# Lattice parameter b and longitudinal speed of sound of crystals of space group Immm that contain boron: calculated values

For 9 crystals of space group Immm that contain boron, I calculated the lattice parameter b and longitudinal speed of sound with PET-OMAD-S in UPET. The results are in the table below.

```
crystal      b (Å)  longitudinal speed of sound (km/s)
FeW2B2      4.5451                                6.26
CoW2B2      4.5291                                6.33
TaVB4       5.2396                                7.78
NiW2B2      4.5338                                6.25
HfVB4       5.2913                                7.88
NbMoB4      5.2848                                8.39
Mg4AlInB12  5.3387                                8.77
GaBSbAs     5.2844                                4.28
HfTiB4      5.3321                                8.08
```

At 8.77 km/s, the longitudinal speed of sound of Mg4AlInB12 is the highest in the table. That of GaBSbAs, at 4.28 km/s, is the lowest. There is a general tendency for the longitudinal speed of sound to be higher where the lattice parameter b is larger.

This does not hold for GaBSbAs and CoW2B2. The lattice parameter b of GaBSbAs is larger, at 5.2844 Å against 4.5291 Å, but its longitudinal speed of sound is lower, at 4.28 km/s against 6.33 km/s. Averaged over the 3 crystals that contain tungsten, the longitudinal speed of sound is 6.28 km/s. For the remaining crystals it is 7.53 km/s.